## Elastic constant C33 and density of crystals that contain gold

For this exercise we computed the elastic constant C33 and density of 16 crystals that contain gold with PET-OMat-S, using UPET, and collected the results in the following table.

```
crystal              C33 (GPa)  density (g/cm³)
In2Au2Bi (P3m1)           45.9             10.7
Ni2Cu3Au4Sn3 (P3m1)       69.5             11.5
La2AgAuSb4 (P-4m2)        76.7              8.3
InNiAu2Sn (P3m1)          95.1             11.1
BaTaAl4Au4 (P4mm)        100.5             10.0
NiAgAu4Sn6 (P3m1)        124.1             10.2
Cu2Au2SnSb (I4mm)        132.3             11.1
Zn4CdAu2Pd (R-3m)        137.4             11.2
Al4CuAu (I422)           138.6              6.2
In2AuPd2 (P3m1)          171.6             10.6
Ni2CuAuSn2 (P-3m1)       180.3             10.9
NiAuPdSn (P3m1)          187.1             10.7
InAuPd2 (P3m1)           197.8             12.2
GaAuRe2 (P4/mmm)         270.7             17.3
NiAuS2 (R-3m)            302.1              7.5
AlInAu2O4 (R-3m)         375.6              9.4
```

The density ranges from 6.2 g/cm³ for Al4CuAu up to 17.3 g/cm³ for GaAuRe2. A plot of the density against the elastic constant C33 would show the points scattered without a clear trend. The 3 crystals that contain aluminium have a mean density of 8.5 g/cm³, while the others average 11.0 g/cm³. With elastic constants C33 of 137.4 GPa and 138.6 GPa, Zn4CdAu2Pd and Al4CuAu are practically alike in this respect, but their densities of 11.2 g/cm³ and 6.2 g/cm³ are clearly apart.